**Table of density of states near the Fermi level and formation energy for crystals that contain oxygen**

The workflow computed density of states near the Fermi level and formation energy for 7 crystals that contain oxygen. It used MS-B86bl as the method and VASP as the program. The results are collected in the following table.

| crystal | structure | DOS within 0.2 eV of the Fermi level (states/eV per atom) | formation energy (eV/atom) |
|---|---|---|---|
| Y6Al2O | Fm-3m | 0.851 | -0.7894 |
| BaPbO3 | cubic perovskite | 0.246 | -1.5634 |
| BaRuO3 | cubic perovskite | 0.319 | -1.6558 |
| BaNbO3 | cubic perovskite | 0.252 | -2.7487 |
| Pr2TeO2 | P-3m1 | 1.912 | -2.8841 |
| Ba2TiNbO6 | Fm-3m | 0.224 | -2.9165 |
| Pr2SeO2 | P-3m1 | 1.668 | -3.0719 |

The formation energy does not follow the density of states near the Fermi level in any clear way here. Of all crystals in the table, Pr2TeO2 has the highest density of states near the Fermi level, with 1.912 states/eV per atom. Ba2TiNbO6 has the lowest, with 0.224 states/eV per atom.